### Crystals of space group Pm: calculated volume per atom and density

For 12 crystals of space group Pm, the volume per atom and density were calculated with GFN1-xTB, using tblite 0.8.0. The results are given in the following table. The mean atomic mass given in the table was not a result of the calculations but followed directly from the chemical formula.

| crystal | mean atomic mass (u) | volume per atom (Å³) | density (g/cm³) |
|---|---|---|---|
| W3MoSe3S5 | 87 | 17.774 | 8.1 |
| Co4Ni4Si3Ge | 52 | 11.330 | 7.7 |
| Nb2Mo2Se5S | 80 | 18.774 | 7.1 |
| Co2Ni2Si3Ge | 49 | 12.930 | 6.3 |
| In4As2PN | 82 | 24.344 | 5.6 |
| In3AsP2 | 80 | 27.020 | 4.9 |
| AlGa7As8 | 70 | 23.747 | 4.9 |
| Al3Ga3As5N | 57 | 20.620 | 4.6 |
| Al5GaAs6 | 55 | 22.054 | 4.1 |
| Si4Ge3C | 43 | 19.784 | 3.6 |
| Al2Ga3InP6 | 47 | 22.536 | 3.5 |
| Al3GaAs2P2 | 45 | 21.780 | 3.5 |

The density and the mean atomic mass tended to rise together: where the density was higher, the mean atomic mass was usually higher as well. An exception to this tendency was Co4Ni4Si3Ge: its density was higher than that of In3AsP2 (7.7 g/cm³ against 4.9 g/cm³), yet its mean atomic mass was lower (52 u against 80 u). The lower density of In3AsP2 despite its heavier atoms followed from their larger volume per atom: 27.020 Å³ for In3AsP2 and 11.330 Å³ for Co4Ni4Si3Ge. A further exception was Co2Ni2Si3Ge, which had a higher density than Al3Ga3As5N (6.3 g/cm³ against 4.6 g/cm³), yet its mean atomic mass of 49 u was lower than that of Al3Ga3As5N, at 57 u. Although its atoms were heavier, Al3Ga3As5N was the less dense of the two because they took up more room, with a volume per atom of 20.620 Å³ against 12.930 Å³ for Co2Ni2Si3Ge. Among the crystals in the table, 5 contain gallium. Their mean density was 4.1 g/cm³, while that of the others was 6.2 g/cm³.